Here we compare 8 crystals that contain silicon by their band gaps. The values are not measured but calculated, with PBE in VASP. The crystal structures had been relaxed beforehand with another method, PBEsol. The mean atomic mass follows from the formula of each crystal and is not among the calculated results. With PBE, calculated band gaps usually come out smaller than measured ones.

| crystal | structure | band gap (eV) | mean atomic mass (u) |
|---|---|---|---|
| Sc2Si2O7 | C2/m | 4.46 | 23.46 |
| FeRuSi4 | R-3m | 0.00 | 44.88 |
| Ru2SiGe | P2_1 | 0.15 | 75.71 |
| SiGeN2O | Cm | 3.47 | 28.95 |
| Ti2SiGe | P-6m2 | 0.00 | 49.11 |
| TaWSi4 | C2/m | 0.00 | 79.52 |
| FeNi3Si2 | Amm2 | 0.00 | 48.02 |
| Sr4AlGa3Si4H4 | P3m1 | 0.33 | 43.94 |

As a rule, though not always, the crystals whose mean atomic mass is higher are those whose band gap is smaller. An exception is Ru2SiGe: its mean atomic mass is higher than that of FeRuSi4 (75.71 u against 44.88 u), yet its band gap is larger (0.15 eV against 0.00 eV).